The Young's modulus and elastic constant C13 of crystals that contain tellurium

Listed below are the Young's modulus and elastic constant C13 of 15 crystals that contain tellurium, each of them calculated at the PBE+D3(BJ) level with VASP 6.6.1.

\begin{tabular}{lrrr}
\hline
crystal & structure & Young's modulus (GPa) & C13 (GPa) \\
\hline
CdPbTe2 & R3m & 15.4 & 8.87 \\
Bi2Te2ICl & P3m1 & 31.2 & 13.79 \\
InTe & R3m & 34.2 & 12.70 \\
Sb2Te2ICl & P3m1 & 34.8 & 13.78 \\
ZrSnTe4 & P-3m1 & 37.1 & 18.62 \\
Bi2Te3 & R-3m & 58.0 & 27.51 \\
ReTeS & P-6m2 & 59.1 & 19.61 \\
Bi2Te2Se & R3m & 59.8 & 27.93 \\
HfTe2 & CdI2 type & 61.0 & 13.93 \\
BiSbTe3 & R3m & 61.6 & 28.13 \\
BiPTe2S & R3m & 62.6 & 27.46 \\
Sb2Te2Se & R3m & 65.4 & 28.99 \\
BiAsTe2Se & R3m & 67.6 & 28.33 \\
BiPTe2Se & R3m & 71.3 & 29.02 \\
AsPTe2Se & R3m & 75.1 & 26.19 \\
\hline
\end{tabular}

The highest elastic constant C13 in the table is found for BiPTe2Se, namely 29.02 GPa, and the lowest for CdPbTe2, namely 8.87 GPa. As a rough tendency, rather than a strict rule, the Young's modulus is higher for those crystals whose elastic constant C13 is higher.

BiSbTe3 runs against this tendency: its elastic constant C13 of 28.13 GPa is higher than that of AsPTe2Se (26.19 GPa), yet its Young's modulus, 61.6 GPa, is lower than the 75.1 GPa found for AsPTe2Se. Averaging the elastic constant C13 separately gives 28.09 GPa for the 5 crystals that contain selenium and 18.44 GPa for the rest of the table.